# Crystals that contain nitrogen: Poisson's ratio and linear thermal expansion coefficient at 300 K

Each row of the table is one of 10 crystals that contain nitrogen. The columns hold Poisson's ratio and linear thermal expansion coefficient at 300 K. These were obtained from calculations with PBEsol in VASP 6.6.1.

```
crystal	Poisson's ratio	linear thermal expansion at 300 K (×10⁻⁶/K)
LiNO3 (R-3c)	0.231	39.0
BaSr3Br2N2 (Pm)	0.270	16.5
Sc4SN3 (Pm-3m)	0.204	12.3
CdCN2 (R-3m)	0.386	10.3
Sc2GaN3 (P-3m1)	0.272	9.2
SrCN2 (R-3m)	0.389	8.1
Ga3P2N (P3m1)	0.275	6.8
AlGa2P2N (I-4m2)	0.273	5.0
B4AsN3 (P-43m)	0.160	3.8
AlB2N3 (P3m1)	0.229	3.0
```

- No clear tendency links the Poisson's ratio to the linear thermal expansion coefficient at 300 K in these data.
- LiNO3 and AlB2N3 have nearly the same Poisson's ratio, 0.231 and 0.229. Their linear thermal expansion coefficient at 300 K differs clearly, with 39.0 ×10⁻⁶/K for LiNO3 and 3.0 ×10⁻⁶/K for AlB2N3.
- The linear thermal expansion coefficient at 300 K is largest for LiNO3 (39.0 ×10⁻⁶/K) and smallest for AlB2N3 (3.0 ×10⁻⁶/K).